**Calculated density of states near the Fermi level, net spin moment per atom and Fermi velocity for crystals that contain palladium**

Below you'll find 10 crystals that contain palladium with their density of states near the Fermi level, net spin moment per atom and Fermi velocity. These are calculated values. The method was LDA, run in SIESTA. The structures were not relaxed with the method used here. That step was done with PBE.

```
crystal    structure  DOS within 0.2 eV of the Fermi level (states/eV per atom)  net moment per atom (μB)  mean Fermi velocity (×10⁵ m/s)
VPd3      Cu3Au type                                                      1.210                      0.32                             2.2
CoNi2Pd         Cmmm                                                      1.468                      0.85                             2.3
NiPd       CsCl type                                                      1.730                      0.45                             2.4
Ni2PdPt       I4/mmm                                                      1.632                      0.53                             2.4
CoNiPdPt        Pmmm                                                      1.554                      0.84                             2.5
NiPd          P4/mmm                                                      1.800                      0.50                             2.6
FePd3     Cu3Au type                                                      0.872                      1.05                             2.9
Fe2PdRu       P4/mmm                                                      1.119                      1.18                             2.9
Fe2CoPd       P4/mmm                                                      0.769                      1.91                             3.2
Co2Pd      CdI2 type                                                      0.918                      1.25                             3.6
```

Crystals with a higher Fermi velocity mostly have a larger net spin moment per atom as well. It is a tendency, not a strict rule. Against this, NiPd (P4/mmm) has a higher Fermi velocity than CoNi2Pd (2.6 ×10⁵ m/s against 2.3 ×10⁵ m/s). Its net spin moment per atom, 0.50 μB, is smaller than that of CoNi2Pd, 0.85 μB. The mean net spin moment per atom is 1.38 μB for the 3 crystals that contain iron. It is 0.68 μB for all others.